Band gap and mean nearest-neighbour distance of crystals that contain oxygen

Below are the band gap and mean nearest-neighbour distance of 15 crystals that contain oxygen. All values were calculated with PBEsol+U using VASP 6.6.1.

| crystal | structure | band gap (eV) | mean nearest-neighbour distance (Å) |
|---|---|---|---|
| SrHf3O6 | P4/mmm | 0.00 | 2.1811 |
| SrSnO3 | I4/mcm | 1.82 | 2.1635 |
| Sr2Ti2O5 | P4/mmm | 0.00 | 2.1419 |
| ScVPb2O6 | P4/mmm | 0.00 | 2.0800 |
| La2AlRuO6 | Fm-3m | 0.00 | 2.0412 |
| ScZnInO4 | R3m | 1.74 | 2.0260 |
| LaWO4 | Cmmm | 0.00 | 2.0246 |
| LuAl2BiO6 | P4/mmm | 2.85 | 1.9966 |
| YCuO2 | P6_3/mmc | 3.18 | 1.9088 |
| InCuO2 | P6_3/mmc | 0.56 | 1.9064 |
| WMoO6 | P4/mmm | 0.17 | 1.8957 |
| ZrHfGe2O8 | P422 | 3.60 | 1.8761 |
| WMoO6 | P4mm | 0.30 | 1.8133 |
| TiSiO4 | F-43m | 4.20 | 1.6601 |
| SiO2 | Fd-3m | 5.48 | 1.6099 |

Averaged over the 3 crystals that contain tungsten, the band gap is 0.16 eV. The other crystals average 1.95 eV. Where the band gap is larger, the mean nearest-neighbour distance is usually smaller.

The trend does not hold for SrSnO3 compared with LaWO4. With 1.82 eV against 0.00 eV, SrSnO3 has the larger band gap, but its mean nearest-neighbour distance of 2.1635 Å is larger than that of LaWO4, which is 2.0246 Å. Likewise, LuAl2BiO6 has a larger band gap than WMoO6 (P4mm) (2.85 eV and 0.30 eV), while its mean nearest-neighbour distance is larger, with 1.9966 Å for LuAl2BiO6 and 1.8133 Å for WMoO6 (P4mm).